**Calculated density of states near the Fermi level and density of crystals that contain oxygen**

This table gives density of states near the Fermi level and density for 9 crystals that contain oxygen. They were computed in VASP at the PBEsol+U level. The column of mean atomic mass is derived from the formula alone and involves no calculation.

```
crystal              structure  mean atomic mass (u)  DOS within 0.2 eV of the Fermi level (states/eV per atom)  density (g/cm³)
MoPbO3        cubic perovskite                 70.23                                                       0.41              9.3
SrHf3O6                 P4/mmm                 71.91                                                       0.50              8.9
LuVO3         cubic perovskite                 54.78                                                       0.51              8.7
CeCu2BiSe2O2              P4mm                 83.27                                                       1.16              8.2
Cu2SnO4                  I-42m                 44.26                                                       0.30              6.1
Cu2GeO4                  I-42m                 37.67                                                       0.34              5.5
Mg3Cu2O5                I4/mmm                 28.00                                                       0.25              5.1
CuGeO2                  P4/nmm                 42.04                                                       0.24              5.0
CaY2CrO6                   R-3                 36.59                                                       0.48              4.8
```

Of all entries, CeCu2BiSe2O2 has the highest density of states near the Fermi level (1.16 states/eV per atom) and CuGeO2 the lowest (0.24 states/eV per atom). Crystals with a higher density of states near the Fermi level mostly have a higher mean atomic mass as well. CaY2CrO6 and Cu2SnO4 go against this tendency. The density of states near the Fermi level of CaY2CrO6 is higher (0.48 states/eV per atom against 0.30 states/eV per atom), yet its mean atomic mass is lower: 36.59 u against 44.26 u.